Below are the density of states near the Fermi level and net spin moment per atom of 6 crystals that contain cobalt. They were calculated, not measured. The method was MGGAC, and the program was VASP 6.6.1. Structures were not relaxed in this step. They had been relaxed beforehand with PBEsol.

| crystal | structure | DOS within 0.2 eV of the Fermi level (states/eV per atom) | net moment per atom (μB) |
|---|---|---|---|
| MnCo | CsCl type | 0.750 | 2.05 |
| CaCoNiGe2 | I-4m2 | 0.458 | 0.22 |
| Nb2Co7 | C2/m | 0.999 | 1.09 |
| YCo2 | cubic Laves | 0.715 | 0.62 |
| Sc2AlCo | P4/mmm | 0.423 | 0.21 |
| Sc2GaCo | P4/mmm | 0.414 | 0.22 |

MnCo has the largest net spin moment per atom of the table, 2.05 μB. Sc2AlCo has the smallest, 0.21 μB. Where the density of states near the Fermi level is higher, the net spin moment per atom is mostly larger too. Nb2Co7 and MnCo go against this tendency. Nb2Co7 has the higher density of states near the Fermi level, 0.999 states/eV per atom against 0.750 states/eV per atom. Yet its net spin moment per atom is smaller, 1.09 μB against 2.05 μB.